**Density, formation energy and mean nearest-neighbour distance across crystals that contain tungsten**

The density, formation energy and mean nearest-neighbour distance in this table come from PBEsol calculations in GPAW and cover 9 crystals that contain tungsten. The mean atomic mass column comes from the chemical formula alone.

| crystal | structure | density (g/cm³) | formation energy (eV/atom) | mean atomic mass (u) | mean nearest-neighbour distance (Å) |
|---|---|---|---|---|---|
| WSiO5 | I4mm | 4.7 | -2.202 | 41.70 | 1.7231 |
| WSnTe3Se | C2/m | 7.0 | -0.064 | 127.39 | 2.6786 |
| HfWO4 | Cmmm | 9.9 | -2.529 | 71.05 | 2.0219 |
| TiAl4W | Amm2 | 6.2 | -0.205 | 56.61 | 2.6728 |
| WMo7 | Im-3m | 11.6 | -0.008 | 106.94 | 2.7121 |
| NbW | P4/nmm | 13.9 | -0.038 | 138.37 | 2.7627 |
| ZrWO5 | Pmn2_1 | 5.9 | -2.647 | 50.72 | 1.8882 |
| NbWO4 | P-42_1m | 8.3 | -2.299 | 56.79 | 1.9925 |
| TaW3Si7Ge | Imm2 | 10.0 | -0.399 | 83.47 | 2.6169 |

Crystals with a higher formation energy mostly have a larger mean nearest-neighbour distance as well, though not in every case. One case against the trend: for WSiO5 the formation energy is -2.202 eV/atom and the mean nearest-neighbour distance is 1.7231 Å, for HfWO4 the formation energy is -2.529 eV/atom and the mean nearest-neighbour distance is 2.0219 Å. The higher formation energy here comes with the smaller mean nearest-neighbour distance.